# Crystals of space group I-42m that contain germanium: density and lattice parameter a

For 10 crystals of space group I-42m that contain germanium, density and lattice parameter a were calculated with LDA, using SIESTA. The table gives the results. Unlike the other columns, the mean atomic mass needs no calculation. The formula fixes it.

| crystal | density (g/cm³) | a (Å) | mean atomic mass (u) |
|---|---|---|---|
| CaAg2GeO4 | 5.57 | 4.909 | 49 |
| Cu2HgGeS4 | 5.70 | 5.447 | 66 |
| Si7Ge | 2.76 | 5.453 | 34 |
| CdCu2GeSe4 | 5.77 | 5.730 | 79 |
| CdAu2GeSe4 | 7.27 | 5.902 | 112 |
| In4GeP2Te | 5.33 | 6.065 | 90 |
| CdCu2GeTe4 | 6.14 | 6.124 | 103 |
| CdAg2GeTe4 | 6.12 | 6.290 | 114 |
| In4GeSb2Te | 5.74 | 6.392 | 113 |
| In4GeBi2Te | 6.53 | 6.484 | 135 |

In4GeBi2Te has the largest lattice parameter a in the table, 6.484 Å. CaAg2GeO4 has the smallest, 4.909 Å. Mostly, the mean atomic mass is higher in crystals whose lattice parameter a is larger. Against the trend, Si7Ge has a larger lattice parameter a than CaAg2GeO4, 5.453 Å against 4.909 Å, and a mean atomic mass that is lower, 34 u against 49 u. Mean lattice parameter a: 6.271 Å for the 5 crystals that contain tellurium, 5.488 Å for the others. LDA usually gives volumes slightly smaller than measured, and so densities slightly too high. Not all of these crystals need be possible to make, and such calculations do not settle it. Some exist only on paper.